Below are 12 films that contain phosphorus. Their surface energy and mean nearest-neighbour distance were computed at the MACE-MPA-0 level with MACE.

```
crystal            crystal structure    film  surface energy (J/m²)  mean nearest-neighbour distance (Å)
Al3SbAsP(010)                   Imm2   6.2 Å                    0.6                               2.4285
InBP2(11-20)                     R3m   7.4 Å                    0.1                               2.0862
Ca4P2O(100)                   I4/mmm  11.1 Å                    0.8                               2.5480
Al2PN(11-20)                    P3m1   3.5 Å                    0.6                               1.9155
Ta2AsP(010)                     Imm2   5.1 Å                    2.2                               2.5285
MoP(11-20)                   WC type  11.4 Å                    2.2                               2.4050
CoWP(010)                       Pnma   7.5 Å                    2.3                               2.2854
AlGaSbP(11-20)                   R3m   8.2 Å                    0.5                               2.4297
Zr2NiP(010)                   P2_1/m   3.6 Å                    1.9                               2.4501
GaP(11-20)                  wurtzite   7.8 Å                    0.7                               2.3417
In5Sb2AsP2(11-20)                R3m   6.5 Å                    0.4                               2.6339
In2AsP(11-20)                    R3m   6.3 Å                    0.5                               2.5801
```

Of all the crystals, In5Sb2AsP2(11-20) has the largest mean nearest-neighbour distance, with 2.6339 Å. At the other end stands Al2PN(11-20), with 1.9155 Å. Plotting the mean nearest-neighbour distance against the surface energy would give a scattered picture. In this table the two show no clear connection.